### Crystals that contain zirconium, calculated volume per atom and formation energy

The following table contains calculated values of the volume per atom and formation energy for 6 crystals that contain zirconium. The calculations were carried out in SevenNet with SevenNet-0.

\begin{tabular}{lrr}
\hline
crystal & volume per atom (Å³) & formation energy (eV/atom) \\
\hline
Zr2HfTiS8 (P-4m2) & 19.99 & -1.2938 \\
ZrHfAl6 (Cmcm) & 17.33 & -0.4520 \\
KSrZr2O6 (P4/mmm) & 14.99 & -2.8310 \\
Sr3Zr2HfO9 (Cmmm) & 14.60 & -3.2812 \\
ZrHfGe2O8 (I-4m2) & 12.04 & -2.5735 \\
Zr2HfNbO8 (I-42m) & 11.49 & -3.1166 \\
\hline
\end{tabular}

The lowest formation energy is obtained for Sr3Zr2HfO9, with -3.2812 eV/atom, and the highest for ZrHfAl6, with -0.4520 eV/atom. A larger volume per atom tends to go with a higher formation energy in this table. This does not hold for Zr2HfTiS8 and ZrHfAl6. The volume per atom of Zr2HfTiS8 is larger (19.99 Å³ against 17.33 Å³), but its formation energy is lower (-1.2938 eV/atom against -0.4520 eV/atom).